**A comparison of distance to the site's neighbours and substitution energy in point defects in crystals that contain molybdenum**

For each of 9 point defects in crystals that contain molybdenum, the distance to the site's neighbours and substitution energy given in the table were obtained from PET-OMat-S calculations carried out with UPET 0.3.1.

| crystal | crystal structure | defect | mean distance to neighbours (Å) | substitution energy (eV) |
|---|---|---|---|---|
| Mo3Se4 | R-3 | Te-doped, cell of 28 atoms | 2.7447 | 0.5 |
| WMoN2 | Pmc2_1 | Ti-doped, cell of 32 atoms | 2.1957 | -2.2 |
| TiMoC2 | R-3m | N-doped, cell of 28 atoms | 2.2315 | -1.2 |
| MoGe2 | I4/mmm | W-doped, cell of 27 atoms | 2.7330 | 0.6 |
| NbAl10Mo | R-3 | Si-doped, cell of 48 atoms | 2.8020 | 0.4 |
| W3MoSi8 | C2/m | Ga-doped, cell of 36 atoms | 2.6566 | 0.6 |
| MoS2 | – | Cl-doped, sheet, cell of 36 atoms | 2.4889 | 0.3 |
| ZrMo2 | cubic Laves | Sc-doped, cell of 24 atoms | 3.1863 | 0.4 |
| W3MoSi7Ge | Amm2 | Ti-doped, cell of 24 atoms | 2.6298 | -0.4 |

Crystals with a higher substitution energy tend to have a larger distance to the site's neighbours as well, although the trend is not without exceptions. W-doped MoGe2 and Sc-doped ZrMo2 go against this tendency. W-doped MoGe2 has the higher substitution energy of the two (0.6 eV against 0.4 eV). Yet its distance to the site's neighbours is smaller: 2.7330 Å against 3.1863 Å.